Values for density of states near the Fermi level and work function of 14 films with (001) faces come from WC calculations run in SIESTA. Relaxation was done separately, with PBE.

| crystal | crystal structure | film | DOS within 0.2 eV of the Fermi level (states/eV per atom) | work function (eV) |
|---|---|---|---|---|
| NiSi(001) | Pnma | 5.6 Å | 0.61 | 4.189 |
| Ti3CN2(001) | Immm | 18.2 Å | 0.37 | 2.702 |
| MnFe2CoNi2(001) | P2/m | 6.1 Å | 0.70 | 4.747 |
| In2Ni3Sb2(001) | C2/m | 10.3 Å | 0.65 | 4.382 |
| ScAu2(001) | I4/mmm | 17.6 Å | 0.57 | 4.485 |
| W2MoSi6(001) | C2/m | 4.5 Å | 0.56 | 4.703 |
| ZrTiC2(001) | – | 9 Å, Zr at the surface | 0.21 | 3.426 |
| PdSi(001) | P2_13 | 4.9 Å | 0.29 | 4.701 |
| AlCo(001) | P2_13 | 11.5 Å | 1.16 | 4.393 |
| PtSn4(001) | Ccce | 13.1 Å | 0.49 | 4.166 |
| HfTiC2(001) | – | 9 Å, Hf at the surface | 0.18 | 3.818 |
| VW2Si6(001) | Fmmm | 6.8 Å | 0.73 | 4.441 |
| NiPdGe(001) | P4/nmm | 6.3 Å | 0.14 | 4.403 |
| Ti2Ag(001) | I4/mmm | 6.0 Å | 2.32 | 3.487 |

MnFe2CoNi2(001) tops the table in work function with 4.747 eV, while Ti3CN2(001) sits at the bottom with 2.702 eV. Sorting by the work function does not sort the density of states near the Fermi level in any clear way. Mean work function: 3.358 eV for the 4 crystals that contain titanium, 4.461 eV for the others.